The effective electron mass and mean nearest-neighbour distance below were calculated for 9 crystals that contain chlorine with PBE, using SIESTA 5.4.2.

| crystal | structure | electron mass (mₑ) | mean nearest-neighbour distance (Å) |
|---|---|---|---|
| K2NaAsCl6 | Fm-3m | 0.554 | 2.7633 |
| K2CdHgCl6 | P4/mmm | 0.208 | 2.8330 |
| CaMgCl4 | P4/mmm | 0.434 | 2.8281 |
| CaClF | P6_3/mmc | 0.590 | 2.5350 |
| TlClO4 | F-43m | 0.754 | 1.7929 |
| Cs2SnPbCl6 | P4/mmm | 0.229 | 3.0652 |
| Li2HCl | P4/mbm | 0.475 | 2.2254 |
| Ba4I3ClF4 | I4mm | 0.547 | 2.9435 |
| Cs2Sr2Br3Cl3 | P-4m2 | 0.377 | 3.1409 |

The effective electron mass is largest for TlClO4, at 0.754 mₑ, and smallest for K2CdHgCl6, at 0.208 mₑ. The effective electron mass is mostly smaller where the mean nearest-neighbour distance is larger. K2NaAsCl6 and Li2HCl break the pattern. The mean nearest-neighbour distance of K2NaAsCl6 is larger (2.7633 Å against 2.2254 Å), but its effective electron mass is larger (0.554 mₑ against 0.475 mₑ). Mean nearest-neighbour distance barely separates K2CdHgCl6 from CaMgCl4 (2.8330 Å, 2.8281 Å). Effective electron mass does: 0.208 mₑ against 0.434 mₑ.

These calculations do not show whether all of these crystals can be made. Some exist only on paper.